For 7 crystals of four elements, the table gives the volume per atom and effective hole mass calculated with PBEsol in VASP 6.6.1.

| crystal | volume per atom (Å³) | hole mass (mₑ) |
|---|---|---|
| AlGaTl2Se4 (I-42m) | 25.3 | 0.491 |
| AlGa4SbAs4 (I-4m2) | 23.9 | 0.072 |
| YGa2InN4 (P-42m) | 13.8 | 1.661 |
| TiGe2SnO6 (R3m) | 12.8 | 2.054 |
| Mg4TeSeS2 (R3m) | 25.9 | 0.458 |
| La2ZrZnO6 (R-3) | 13.1 | 0.949 |
| Al2GaAsP2 (Imm2) | 21.2 | 0.261 |

Volume per atom ranges from 12.8 Å³ for TiGe2SnO6 to 25.9 Å³ for Mg4TeSeS2. In most cases, the crystals whose volume per atom is larger have a smaller effective hole mass.

Compared with Al2GaAsP2, AlGaTl2Se4 has the larger volume per atom (25.3 Å³ against 21.2 Å³), yet its effective hole mass, at 0.491 mₑ against 0.261 mₑ, is larger. Of the crystals in the table, 3 contain aluminium. Their mean volume per atom is 23.5 Å³, while the remaining ones average 16.4 Å³.